## The band gaps of crystals of space group R32 that contain oxygen from calculation

Here we turn to 6 crystals of space group R32 that contain oxygen. Their band gaps, as listed in the table, come from calculations with WC performed in SIESTA. The structures used here are those obtained from a preceding relaxation with PBE. Only the mean atomic mass is independent of the calculations. It is obtained from the formula of each crystal.

```
crystal      band gap (eV)  mean atomic mass (u)
SrSc2TiO6              2.2                    32
SrSc2ZrO6              3.1                    36
SrSc2HfO6              2.8                    45
BaHfFe2O6              0.0                    52
Ba2Au3Sb3O8            0.0                    85
Au3Pb2Sb3O8            0.0                    94
```

Replacing one element by the next member below it in the same group, as in SrSc2TiO6 2.2 eV, SrSc2ZrO6 3.1 eV, SrSc2HfO6 2.8 eV, does not shift the band gap the same way at every step. Broadly speaking, band gap and mean atomic mass move in opposite directions: the crystals whose band gap is larger mostly show a lower mean atomic mass. A comparison of SrSc2ZrO6 with SrSc2TiO6 runs the other way. With 3.1 eV against 2.2 eV, the band gap of SrSc2ZrO6 is larger, while its mean atomic mass, 36 u against 32 u, is higher. Of the crystals listed, 3 contain strontium. Their mean band gap is 2.7 eV, against 0.0 eV for the remainder.